**Net spin moment per atom and density of states near the Fermi level of crystals of space group P4/mmm that contain oxygen**

The table below covers 17 crystals of space group P4/mmm that contain oxygen and gives the net spin moment per atom and density of states near the Fermi level of each. PBEsol calculations in VASP 6.6.1 supply every value.

| crystal | net moment per atom (μB) | DOS within 0.2 eV of the Fermi level (states/eV per atom) |
|---|---|---|
| HfVCu2O4 | 0.3 | 0.35 |
| Sr2RuBiO6 | 0.2 | 0.34 |
| SrNiO2 | 0.1 | 0.71 |
| NdV2PbO5 | 0.5 | 1.00 |
| Zr2FePbO6 | 0.4 | 0.38 |
| MnFePb2O6 | 0.6 | 0.40 |
| LiVO2 | 0.3 | 0.58 |
| CaCrO2 | 0.7 | 0.76 |
| Sr2VAsO6 | 0.1 | 0.25 |
| Nd2CrFeO6 | 1.2 | 1.72 |
| LaV2PbO5 | 0.3 | 0.57 |
| Y2NiSnO6 | 0.0 | 0.20 |
| LuTiAl2O6 | 0.1 | 0.29 |
| La2VCuO6 | 0.1 | 0.36 |
| KVO2 | 0.5 | 0.68 |
| Nd2HgGeO6 | 0.7 | 1.24 |
| CoHgPb2O4 | 0.2 | 0.56 |

The table's highest density of states near the Fermi level belongs to Nd2CrFeO6 (1.72 states/eV per atom), its lowest to Y2NiSnO6 (0.20 states/eV per atom). The net spin moment per atom and the density of states near the Fermi level tend to rise together: a larger net spin moment per atom usually comes with a higher density of states near the Fermi level. Zr2FePbO6 breaks the pattern relative to SrNiO2. Its net spin moment per atom is larger (0.4 μB against 0.1 μB), while its density of states near the Fermi level is lower (0.38 states/eV per atom against 0.71 states/eV per atom). Averaged over the 3 crystals that contain neodymium, the density of states near the Fermi level comes to 1.32 states/eV per atom. The other crystals give a mean of 0.46 states/eV per atom.